Longitudinal speed of sound, transverse speed of sound and formation energy computed for crystals of space group Cm

SevenNet was used to calculate the longitudinal speed of sound, transverse speed of sound and formation energy of 8 crystals of space group Cm with SevenNet-0, and the results were entered in the table.

| crystal | longitudinal speed of sound (km/s) | transverse speed of sound (km/s) | formation energy (eV/atom) |
|---|---|---|---|
| Nb3SbO10 | 5.33 | 2.507 | −2.1867 |
| TaNb2C3 | 6.56 | 2.997 | −0.4752 |
| HfIn2GeO7 | 5.11 | 2.462 | −2.1307 |
| Ga5Sb2AsP2 | 4.10 | 2.106 | −0.2642 |
| Zn3Ga2GeO8 | 6.25 | 2.898 | −1.6082 |
| MgZn3CdO5 | 5.63 | 2.582 | −1.6059 |
| Al2NiCu | 5.58 | 2.342 | −0.4367 |
| In2SiGeO7 | 6.19 | 3.051 | −1.9728 |

The longitudinal speed of sound ranged from 4.10 km/s for Ga5Sb2AsP2 to 6.56 km/s for TaNb2C3. Crystals with a higher longitudinal speed of sound tended to have a higher transverse speed of sound as well. An exception was TaNb2C3: its longitudinal speed of sound of 6.56 km/s was higher than the 6.19 km/s of In2SiGeO7, yet its transverse speed of sound, 2.997 km/s, was lower than that of In2SiGeO7, 3.051 km/s.

Calculations of this kind did not show whether all of these crystals can be made, and some of them exist only on paper.